### Calculated mean nearest-neighbour distance and density of crystals that contain sulfur

This table holds calculated mean nearest-neighbour distance and density for 16 crystals that contain sulfur. The method is PET-MAD-S 1.6, and the program is UPET. Unlike the other columns, mean atomic mass is taken from the formula rather than calculated.

```
crystal       structure  mean atomic mass (u)  mean nearest-neighbour distance (Å)  density (g/cm³)
Li3PS4            I-42m                    23                                2.199            1.917
Li4H4SeSO10          P1                    15                                1.457            2.358
AgCSN               R3m                    41                                1.550            2.992
Be3CdSeS3          Amm2                    39                                2.211            3.677
KNbS2          P6_3/mmc                    49                                2.662            4.035
Zn4SnS5           I-4m2                    54                                2.384            4.117
Ge3SnS4            Pmmm                    58                                2.725            4.559
TiCuS2            P-3m1                    44                                2.482            4.758
ZnCd2SeS2            Cm                    72                                2.430            4.936
HfTiS4               Pc                    59                                2.446            5.290
InAgTeS      I2_12_12_1                    96                                2.597            5.510
AgSbS2             R-3m                    73                                2.766            5.721
ZnPbS2             Pmmn                    84                                2.576            6.516
Ni2SeS            P-6m2                    57                                2.405            6.686
Tl3SbS3             R3m                   119                                2.701            6.786
Hg2Sn2Te3S         Pmmm                   132                                2.955            7.692
```

Mean nearest-neighbour distance ranges from 1.457 Å for Li4H4SeSO10 to 2.955 Å for Hg2Sn2Te3S. As mean atomic mass rises, mean nearest-neighbour distance mostly rises too. ZnCd2SeS2 and KNbS2 break the pattern. The mean atomic mass of ZnCd2SeS2 is higher (72 u against 49 u), but its mean nearest-neighbour distance is smaller (2.430 Å against 2.662 Å). ZnPbS2 and Ge3SnS4 are another exception. ZnPbS2 has the higher mean atomic mass (84 u against 58 u), yet its mean nearest-neighbour distance is smaller than that of Ge3SnS4 (2.576 Å against 2.725 Å).